The table lists mean nearest-neighbour distance and surface energy for 6 films that contain tantalum. All values were calculated with PET-OMat-S in UPET 0.3.1.

| crystal | crystal structure | film | mean nearest-neighbour distance (Å) | surface energy (J/m²) |
|---|---|---|---|---|
| TaP(11-20) | WC type | 6.6 Å | 2.487 | 2.35 |
| ScTaGe4(110) | F222 | 8.9 Å | 2.632 | 1.41 |
| TaNb2N3(11-20) | P-6m2 | 4.4 Å | 2.102 | 2.65 |
| Ta2C(10-10) | CdI2 type | 10.7 Å | 2.159 | 3.22 |
| Ta3Si4Ge2(001) | C2 | 20.0 Å | 2.595 | 1.61 |
| TaWMo2(110) | Heusler | 4.5 Å | 2.575 | 2.73 |

Of all entries, Ta2C(10-10) has the highest surface energy (3.22 J/m²) and ScTaGe4(110) the lowest (1.41 J/m²). A tendency is seen: as the surface energy rises, the mean nearest-neighbour distance mostly falls. Against this trend, the mean nearest-neighbour distance of Ta2C(10-10) (2.159 Å) is larger than that of TaNb2N3(11-20) (2.102 Å), even though the surface energy of Ta2C(10-10) (3.22 J/m²) is higher than that of TaNb2N3(11-20) (2.65 J/m²).